## Calculation results for crystals of space group P-3m1 that contain selenium, band gap and mean nearest-neighbour distance

The table lists the band gap and mean nearest-neighbour distance of 10 crystals of space group P-3m1 that contain selenium. All values were calculated with optB88-vdW in CP2K.

```
crystal     band gap (eV)  mean nearest-neighbour distance (Å)
HfSnSe4             0.423                               2.7255
ZrHfSe4             0.408                               2.6948
Zr3HfSe8            0.359                               2.6930
GeSn2Te2Se          0.239                               3.0787
GaInSe2             0.169                               2.6092
PtMoSe4             0.000                               2.5691
PtSnSe4             0.000                               2.6663
MoSnSe4             0.000                               2.6926
Al2GaInSe6          0.000                               2.5520
TiMoSe4             0.000                               2.5761
```

- Where the band gap is larger, the mean nearest-neighbour distance is mostly larger too.
- Check ZrHfSe4 and GeSn2Te2Se for yourself. ZrHfSe4 has the larger band gap (0.408 eV, against 0.239 eV for GeSn2Te2Se), yet its mean nearest-neighbour distance (2.6948 Å) is smaller than that of GeSn2Te2Se (3.0787 Å).
- GaInSe2 and MoSnSe4 form another exception. GaInSe2 has the larger band gap, 0.169 eV against 0.000 eV. Its mean nearest-neighbour distance is nonetheless smaller, 2.6092 Å against 2.6926 Å.
- The crystals that contain hafnium number 3. They have a mean band gap of 0.397 eV. For the rest it is 0.058 eV.